Results for films that contain silicon: mean nearest-neighbour distance, surface energy and density of states near the Fermi level

The table lists the mean nearest-neighbour distance, surface energy and density of states near the Fermi level of 12 films that contain silicon, all calculated with PBE in CP2K 2026.2.

| crystal | crystal structure | film | mean nearest-neighbour distance (Å) | surface energy (J/m²) | DOS within 0.2 eV of the Fermi level (states/eV per atom) |
|---|---|---|---|---|---|
| MoSiO4(100) | Cmmm | 12.7 Å | 1.8305 | 0.979 | 0.19 |
| Pt2Si(101) | I4/mmm | 9.8 Å | 2.4251 | 1.319 | 0.31 |
| LuSi2(11-20) | P6/mmm | 8.2 Å | 2.5418 | 0.592 | 0.34 |
| Pd2SiGe(100) | Pmn2_1 | 7.0 Å | 2.4444 | 1.168 | 0.36 |
| ZrSi(001) | Cmcm | 17.0 Å | 2.5850 | 1.805 | 0.37 |
| NiPdSi2(010) | P2_1/m | 10.2 Å | 2.3169 | 1.568 | 0.40 |
| PtSi(001) | Pnma | 9.0 Å | 2.4185 | 1.540 | 0.42 |
| CoNiSi2(010) | Pmc2_1 | 17.5 Å | 2.2637 | 2.983 | 0.43 |
| HfTiSi2(010) | Pmn2_1 | 13.3 Å | 2.5107 | 2.616 | 0.48 |
| Ni2SiGe(010) | Pmc2_1 | 5.7 Å | 2.2856 | 1.896 | 0.66 |
| TiSi2(001) | Fddd | 8.5 Å | 2.5074 | 1.946 | 0.76 |
| TaWSi4(010) | Cmmm | 4.0 Å | 2.5390 | 2.257 | 1.07 |

Across the table, the mean nearest-neighbour distance and the density of states near the Fermi level vary without a clear connection. With mean nearest-neighbour distances of 2.5107 Å and 2.5390 Å, HfTiSi2(010) and TaWSi4(010) are close in mean nearest-neighbour distance. Their densities of states near the Fermi level differ clearly, at 0.48 states/eV per atom and 1.07 states/eV per atom. ZrSi(001) reaches the largest mean nearest-neighbour distance in the table (2.5850 Å), while MoSiO4(100) has the smallest (1.8305 Å).